# Computed values for crystals that contain potassium: density, band gap and volume per atom

I calculated the density, band gap and volume per atom of 11 crystals that contain potassium with vdW-DF-C09, using SIESTA, and put the results in the table below. I didn't compute the mean atomic mass. It is simply worked out from the formula.

```
crystal          structure  mean atomic mass (u)  density (g/cm³)  band gap (eV)  volume per atom (Å³)
CsKMgSe2             P-4m2                 70.85             3.49            1.5                33.735
KLiTe               P4/nmm                 57.88             3.29            2.6                29.235
KCdCl3    cubic perovskite                 51.57             3.10            1.8                27.640
KYS2                  R-3m                 48.03             3.19            2.1                25.037
KLi2AuO2              I4mm                 46.99             5.42            2.7                14.396
K2Mg2SbP              P4mm                 46.59             2.78            1.2                27.817
KLaNb2O6             I-42m                 45.98             5.92            0.0                12.893
K2TaNbO6              P4mm                 44.80             5.85            1.5                12.723
K2S           antifluorite                 36.75             1.86            2.4                32.806
KNbO3                  R3m                 36.00             4.67            1.9                12.803
KNiF3               I4/mcm                 30.96             4.03            0.3                12.749
```

The volume per atom and the density run against each other fairly well: a larger volume per atom mostly means a lower density, with some exceptions. It doesn't hold for every pair. For CsKMgSe2 I get a volume per atom of 33.735 Å³ and a density of 3.49 g/cm³, for KCdCl3 a volume per atom of 27.640 Å³ and a density of 3.10 g/cm³, so CsKMgSe2 has the larger volume per atom but its density is higher. Its larger volume per atom would make CsKMgSe2 less dense than KCdCl3, but the heavier atoms reverse that: 70.85 u on average for CsKMgSe2, against 51.57 u for KCdCl3. Likewise, KLi2AuO2 has a larger volume per atom than KNiF3 (14.396 Å³ compared with 12.749 Å³), and still its density is higher, at 5.42 g/cm³ compared with 4.03 g/cm³. KLi2AuO2 takes up more room per atom than KNiF3, yet it is denser. The reason is that its atoms average 46.99 u, while those of KNiF3 average 30.96 u. With a volume per atom of 12.723 Å³ for K2TaNbO6 and 12.749 Å³ for KNiF3, the two are close, yet the density comes out at 5.85 g/cm³ and 4.03 g/cm³.

Calculations of this kind don't tell you whether all of these crystals can actually be made, and some of them exist only on paper.